**Films with (11-20) faces: electron affinity, surface energy and band gap**

Set: 12 films with (11-20) faces. Quantities: electron affinity, surface energy and band gap. Source: PBEsol calculations in Quantum ESPRESSO 7.5.

```
crystal,crystal structure,film,electron affinity (eV),surface energy (J/m²),band gap (eV)
MnHgSeS(11-20),P3m1,4.1 Å,4.42,0.29,0.5
BN(11-20),wurtzite,8.9 Å,2.91,2.55,3.8
Ga2InAs2P(11-20),P3m1,8.1 Å,4.01,0.58,1.1
NaLaO2(11-20),R-3m,5.5 Å,1.56,1.21,1.8
AlCuO2(11-20),P6_3/mmc,7.1 Å,3.11,1.49,1.5
Ca2BrCl3(11-20),P-6m2,9.4 Å,2.01,0.11,4.1
InTlS2(11-20),R-3m,3.8 Å,4.15,0.24,1.7
CuCl(11-20),wurtzite,7.4 Å,4.00,0.05,1.4
Ga2InCuO4(11-20),P-6m2,4.5 Å,4.22,1.21,0.3
Si6SnC(11-20),R3m,3.7 Å,4.55,0.92,0.2
KCaCO3F(11-20),P-6m2,10.2 Å,1.66,0.45,4.1
Al5As3P2(11-20),R3m,7.9 Å,4.41,0.85,1.1
```

Sorting by band gap does not sort the surface energy in any clear way. The surface energy is highest for BN(11-20) and lowest for CuCl(11-20). The two values are 2.55 J/m² and 0.05 J/m².